For 13 crystals that contain hafnium, the formation energy, density and mean nearest-neighbour distance were calculated with MACE-MPA-0+D3(BJ). The calculations were done in MACE 0.3.16. The table shows the results. The mean atomic mass depends only on the chemical formula. It is therefore not a calculated property.

| crystal | structure | formation energy (eV/atom) | density (g/cm³) | mean nearest-neighbour distance (Å) | mean atomic mass (u) |
|---|---|---|---|---|---|
| HfCdCl6 | R3 | -1.783 | 3.872 | 2.4842 | 63 |
| MgSc4HfIn2O12 | C2 | -2.999 | 4.716 | 2.0066 | 40 |
| MgHfAl2O6 | P4/mmm | -2.882 | 6.152 | 1.9536 | 35 |
| Sr2ZrHfO6 | P4/mmm | -3.521 | 6.298 | 2.2365 | 54 |
| LaScHf2O7 | C2 | -3.648 | 6.338 | 2.0206 | 59 |
| HfSi2SnO8 | Imm2 | -2.729 | 6.574 | 1.8140 | 40 |
| ZrHf2SiO8 | I-4m2 | -3.343 | 6.885 | 1.8513 | 50 |
| Zr2HfGeO8 | P-4m2 | -3.061 | 6.988 | 2.0137 | 47 |
| HfSiC2 | Cm | -0.027 | 7.346 | 1.9634 | 58 |
| HfTiO4 | P-4m2 | -3.391 | 7.700 | 1.9846 | 48 |
| BaSrHf2O6 | Fm-3m | -3.615 | 7.866 | 2.2478 | 68 |
| ZrHfO4 | P-4m2 | -3.660 | 8.167 | 2.0738 | 56 |
| HfO2 | fluorite | -3.747 | 10.870 | 2.1858 | 70 |

When the mean atomic mass is higher, the mean nearest-neighbour distance is usually larger too. Comparing ZrHf2SiO8 and MgSc4HfIn2O12 shows an exception. The mean atomic mass is higher for ZrHf2SiO8 (50 u) than for MgSc4HfIn2O12 (40 u). The mean nearest-neighbour distance, however, is smaller for ZrHf2SiO8 (1.8513 Å) than for MgSc4HfIn2O12 (2.0066 Å). Of all crystals in the table, HfCdCl6 has the largest mean nearest-neighbour distance, at 2.4842 Å. HfSi2SnO8 has the smallest mean nearest-neighbour distance, at 1.8140 Å. Calculations of this kind do not show whether all of these crystals can be made. Some of them exist only on paper.